Computed band gap and elastic constant C44 of crystals of space group Fm-3m

We calculate the band gap and elastic constant C44 of 10 crystals of space group Fm-3m with PBEsol in Quantum ESPRESSO 7.5 and collect the values in the table below. We obtain the mean atomic mass from the formula, not from the calculations.

```
crystal	band gap (eV)	C44 (GPa)	mean atomic mass (u)
Cs2ScTlCl6	3.292	1	73
Na3Bi	0.000	23	69
Cs2NaInCl6	3.093	10	62
K3Sb	0.882	16	60
Li3Bi	0.389	43	57
SrGe2PbO6	0.000	145	54
Na3Sb	0.489	26	48
Li3Sb	0.722	51	36
Li3Ge	0.000	46	23
Li3P	1.482	67	13
```

The elastic constant C44 ranges from 1 GPa for Cs2ScTlCl6 to 145 GPa for SrGe2PbO6. Crystals with a higher elastic constant C44 mostly have a lower mean atomic mass. SrGe2PbO6 breaks the pattern relative to Li3Ge. Its elastic constant C44 is higher (145 GPa against 46 GPa), and still its mean atomic mass is higher (54 u against 23 u). The elastic constant C44 decreases steadily along Li3Sb 51 GPa, Na3Sb 26 GPa, K3Sb 16 GPa, where only one element moves down its group. We expect the band gaps from PBEsol to fall below the measured ones, as they usually do. Calculations of this kind do not show whether all of these crystals can be made, and some of them exist only on paper.